The table lists the maximum gap near the Fermi level and distance to the site's neighbours of 11 point defects in crystals that contain aluminium. We calculate all values with r2SCAN in the unnamed plane-wave code.

```
crystal    crystal structure                      defect  max. gap near the Fermi level (eV)  mean distance to neighbours (Å)
AlCdBiTe                 R3m  Se-doped, cell of 28 atoms                                 0.4                             2.65
Sc3AlN4                 R-3m  Pb-doped, cell of 32 atoms                                 0.9                             2.29
Sc4AlN5                 Immm                       20% O                                 1.0                             2.26
AlGa2As2P               P3m1  Te-doped, cell of 24 atoms                                 1.3                             2.67
AlGa4InP6                 R3  Cd-doped, cell of 24 atoms                                 1.5                             2.52
AlGa2P3                 P3m1  Zn-doped, cell of 36 atoms                                 1.6                             2.36
AlGa5P6                 P3m1  Zn-doped, cell of 48 atoms                                 1.7                             2.35
AlInP2                  P3m1  Ga-doped, cell of 36 atoms                                 1.7                             2.41
AlAgS2                  P3m1                    5.56% Te                                 1.9                             2.61
Al5HO8                P6_3mc  Sn-doped, cell of 28 atoms                                 3.3                             2.19
Sr2TaAlO6              Fm-3m                     16.7% S                                 4.0                             2.54
```

The maximum gap near the Fermi level ranges from 0.4 eV for Se-doped AlCdBiTe up to 4.0 eV for Sr2TaAlO6 with 16.7% S. The distance to the site's neighbours does not follow the maximum gap near the Fermi level in any clear way here.